In this example we computed the outward shift of the neighbours and maximum shift of a host atom of 12 point defects in crystals that contain oxygen. Every calculation used rigid-ion Morse and was run in LAMMPS.

```
crystal	crystal structure	defect	mean outward shift of neighbours (Å)	max. shift of a host atom (Å)
SnSiO4	Cmmm	Si-on-Sn antisite, −1.5% biaxial strain in the (010) plane, cell of 24 atoms	-0.133	0.251
ZrTiO4	I-4m2	Ti-on-Zr antisite, +1.6% biaxial strain in the (001) plane, cell of 30 atoms	-0.089	0.131
Ge3SnO8	Cmmm	Sn-on-Ge antisite (site 1 of 2), cell of 24 atoms	0.094	0.112
ScCrO3	R3c	Sc-on-Cr antisite, cell of 40 atoms	0.041	0.054
SiGeO4	Cmmm	Si-on-Ge antisite, −2.25% biaxial strain in the (001) plane, cell of 24 atoms	-0.036	0.038
MgZn7O8	Amm2	Mg-on-Zn antisite (site 3 of 4), cell of 32 atoms	0.023	0.026
MgZn2O3	P3m1	Mg-on-Zn antisite (site 3 of 4), cell of 36 atoms	0.024	0.026
Mg2Zn3O5	R3m	Mg-on-Zn antisite (site 1 of 3), cell of 30 atoms	0.022	0.024
MgZnGe2O6	R3	Mg-on-Zn antisite, cell of 40 atoms	0.019	0.019
Zn5CoO6	Cm	Co-on-Zn antisite (site 1 of 5), cell of 36 atoms	0.016	0.017
MgZnO2	R-3m	Zn-on-Mg antisite, cell of 28 atoms	-0.015	0.015
Mg3Zn2O5	R-3m	Zn-on-Mg antisite (site 1 of 2), cell of 40 atoms	-0.014	0.014
```

The outward shift of the neighbours was largest for the Sn-on-Ge antisite in Ge3SnO8 at 0.094 Å and smallest for the Si-on-Sn antisite in SnSiO4 at -0.133 Å. We also compared the maximum shift of a host atom with the outward shift of the neighbours, but in this table the two showed no clear relation.